**A survey of gap between filled and empty levels and outward shift of the neighbours in point defects in crystals that contain zinc**

Below, 10 point defects in crystals that contain zinc are compared by their gap between filled and empty levels and outward shift of the neighbours, each calculated with PBEsol as implemented in VASP.

```
crystal,crystal structure,defect,gap between filled and empty levels (eV),mean outward shift of neighbours (Å)
ZnSnSb2,I-42d,"Sn vacancy, cell of 31 atoms",0.00,-0.487
La2ZnNiO6,R-3,"Ni-on-Zn antisite, cell of 40 atoms",0.00,-0.093
MgZn2Te3,P-4m2,"Zn vacancy (site 1 of 2), cell of 23 atoms",0.00,-0.201
ZnGaTlO4,R3m,"Tl-on-Ga antisite, cell of 28 atoms",0.18,0.190
Mg5ZnS6,C2/m,"Mg vacancy (site 1 of 3), cell of 23 atoms",0.00,0.029
CdZnS2,P3m1,"Cd-on-Zn antisite, cell of 36 atoms",1.32,0.158
Zn2TeSe,P3m1,"Zn vacancy (next to 1 Se and 3 Te), +3% biaxial strain in the (0001) plane, cell of 35 atoms",0.00,-0.172
Ba2ZnWO6,Fm-3m,"Zn-on-Ba antisite, cell of 30 atoms",2.56,-0.007
ZnCdSe2,R3m,"Cd-on-Zn antisite, +2% biaxial strain in the (0001) plane, cell of 28 atoms",0.65,0.152
KZnBi,P4/nmm,"Zn vacancy, cell of 23 atoms",0.00,-0.066
```

Of all entries, the Tl-on-Ga antisite in ZnGaTlO4 shows the largest outward shift of the neighbours, 0.190 Å, and the Sn vacancy in ZnSnSb2 the smallest, -0.487 Å. Looking down the table, the crystals with a larger gap between filled and empty levels mostly show a larger outward shift of the neighbours as well. The Zn-on-Ba antisite in Ba2ZnWO6 does not fit this tendency: its gap between filled and empty levels is larger than that of the Tl-on-Ga antisite in ZnGaTlO4 (2.56 eV against 0.18 eV), yet its outward shift of the neighbours is smaller (-0.007 Å against 0.190 Å).